**Crystals that contain aluminium: computed mean nearest-neighbour distance and Fermi velocity**

Below you will find mean nearest-neighbour distance and Fermi velocity of 9 crystals that contain aluminium. The numbers come from vdW-DF-cx calculations run in SIESTA 5.4.2.

```
crystal,structure,mean nearest-neighbour distance (Å),mean Fermi velocity (×10⁵ m/s)
AlAu2,I4/mmm,2.742,11.9
AlCu,P4/mmm,2.605,9.4
AlCu,NiAs type,2.600,7.9
YAl3,Cu3Au type,3.001,7.6
ScAl3,Cu3Au type,2.899,7.4
CaAl2,P6/mmm,2.854,7.4
AlRu,NiAs type,2.565,5.6
HfAl,WC type,2.988,3.7
TiAl,P4/nmm,2.821,2.7
```

There is no obvious pattern connecting Fermi velocity with mean nearest-neighbour distance in the table.